## Point defects in crystals that contain nickel and their density of states near the Fermi level, change in volume per atom and maximum atomic spin moment

The numbers below are calculated, not measured. They give density of states near the Fermi level, change in volume per atom and maximum atomic spin moment for 10 point defects in crystals that contain nickel, from PBEsol runs in VASP 6.6.1.

```
crystal,crystal structure,defect,DOS within 0.4 eV of the Fermi level (states/eV per atom),change in volume (%),max. spin moment of an atom (μB)
NiPt3,Cu3Au type,16.7% Zn,1.075,-1.9,0.600
Co3Ni4Pt,P4/mmm,6.25% Cu,1.229,0.3,1.728
BaNiS2,P4/nmm,25% Fe,0.525,0.6,2.150
Ni,fcc,"Al-doped, cell of 27 atoms",1.444,0.6,0.636
YNi5,P6/mmm,10% Fe,1.127,0.9,2.496
CoNiCu,P3m1,25% Mn,1.083,1.0,3.176
AlNi,CsCl type,12.5% Cr,0.446,1.2,0.774
Fe3CoNi2,P3m1,8.33% Pt,0.959,1.6,2.653
Fe2Co3Ni3,P4mm,16.7% Pt,0.902,3.3,2.683
FeNi6Pt,P4/mmm,8.33% Au,1.153,4.1,2.818
```

There is a rough trend. A larger change in volume per atom mostly comes with a larger maximum atomic spin moment. BaNiS2 with 25% Fe and AlNi with 12.5% Cr are a counterexample. With 1.2 % against 0.6 %, AlNi with 12.5% Cr has the larger change in volume per atom. But its maximum atomic spin moment is smaller: 0.774 μB, against 2.150 μB for BaNiS2 with 25% Fe.